Using Quantum ESPRESSO 7.5 with PBEsol, we calculated the shear modulus and basal-plane lattice thermal conductivity at 300 K of 9 crystals that contain silicon, and the results are collected in the table.

| crystal | structure | shear modulus (GPa) | basal-plane lattice thermal conductivity at 300 K (W/(m K)) |
|---|---|---|---|
| SiC | wurtzite | 184.4 | 511.8 |
| GeSiC2 | R3m | 148.4 | 212.9 |
| TiSiC2 | R3m | 63.9 | 129.4 |
| TiSi2C3 | I-4m2 | 81.8 | 127.0 |
| SiO2 | rutile | 209.9 | 62.4 |
| ZrSiC2 | P3m1 | 52.8 | 44.3 |
| TiSiO4 | I-4m2 | 94.4 | 22.5 |
| CaLi2SiO4 | I-42m | 55.9 | 8.0 |
| CaSiO3 | R-3c | 35.0 | 5.2 |

- In general, a higher basal-plane lattice thermal conductivity at 300 K goes with a higher shear modulus in this table.
- For GeSiC2 (basal-plane lattice thermal conductivity at 300 K 212.9 W/(m K), shear modulus 148.4 GPa) and SiO2 (basal-plane lattice thermal conductivity at 300 K 62.4 W/(m K), shear modulus 209.9 GPa), the tendency fails: the higher basal-plane lattice thermal conductivity at 300 K belongs to GeSiC2, yet its shear modulus is lower.
- Also against the trend: TiSiC2 has a higher basal-plane lattice thermal conductivity at 300 K than TiSiO4 (129.4 W/(m K) vs. 22.5 W/(m K)) but a lower shear modulus (63.9 GPa vs. 94.4 GPa).
- Crystals that contain oxygen, 4 in all, reach a mean basal-plane lattice thermal conductivity at 300 K of 24.5 W/(m K). The remaining ones come to 205.1 W/(m K).
- At 511.8 W/(m K), the basal-plane lattice thermal conductivity at 300 K of SiC is the highest listed. CaSiO3 sits at the other end with 5.2 W/(m K).